We calculated the maximum gap near the Fermi level and change in volume per atom for 9 point defects in crystals that contain sulfur, using r2SCAN in GPAW 26.7.0, and collected the results in the table that follows.

```
crystal    crystal structure                      defect  max. gap near the Fermi level (eV)  change in volume (%)
Li2S            antifluorite                    7.69% Cl                                 3.9                 0.530
ScAl2InS6                 R3                      25% Hg                                 2.1                 3.898
Cd4SeS3                 P3m1                      25% Al                                 1.4                -2.711
KCrS2                   R-3m                      25% Sr                                 1.4                 0.906
ZnS                     P3m1                    12.5% Cl                                 1.0                 4.048
SnS2                   Fd-3m  Ti-doped, cell of 24 atoms                                 0.9                -1.667
RhSbS                  P2_13                    12.5% Cl                                 0.9                 1.426
In2CdS4                 Ama2  Ge-doped, cell of 28 atoms                                 0.9                -0.326
Ga2CdS4               spinel                    12.5% Sb                                 0.7                 1.322
```

If you try to line up the maximum gaps near the Fermi level against the changes in volume per atom, no clear pattern comes out for these crystals.